## The work function and surface energy of films with (100) faces compared

Here we look at 11 films with (100) faces. Their work function and surface energy, given in the table, come from calculations with PBEsol carried out in GPAW.

| crystal | crystal structure | film | work function (eV) | surface energy (J/m²) |
|---|---|---|---|---|
| SnSb(100) | I-4m2 | 11.9 Å | 4.33 | 0.380 |
| NaAlGe(100) | P4/nmm | 8.3 Å | 3.26 | 0.641 |
| WMoSi4(100) | C2/m | 3.9 Å | 4.45 | 2.635 |
| GaMoAs(100) | I4mm | 8.2 Å | 4.52 | 2.060 |
| TaNbN2(100) | Imm2 | 4.4 Å | 4.04 | 3.374 |
| Nb2AsP(100) | Imm2 | 8.4 Å | 4.65 | 2.723 |
| HfTa4C5(100) | C2/m | 18.2 Å | 4.45 | 3.937 |
| ZnAl4Ni(100) | I422 | 12.1 Å | 4.29 | 1.317 |
| FeNi3(100) | Pmmn | 4.0 Å | 5.08 | 2.341 |
| LaRhGe3(100) | I4mm | 4.4 Å | 4.26 | 1.171 |
| TiMo(100) | Cmmm | 4.7 Å | 3.61 | 2.687 |

Sorting the crystals by surface energy leaves the work function scattered, so within this table the two are not clearly related.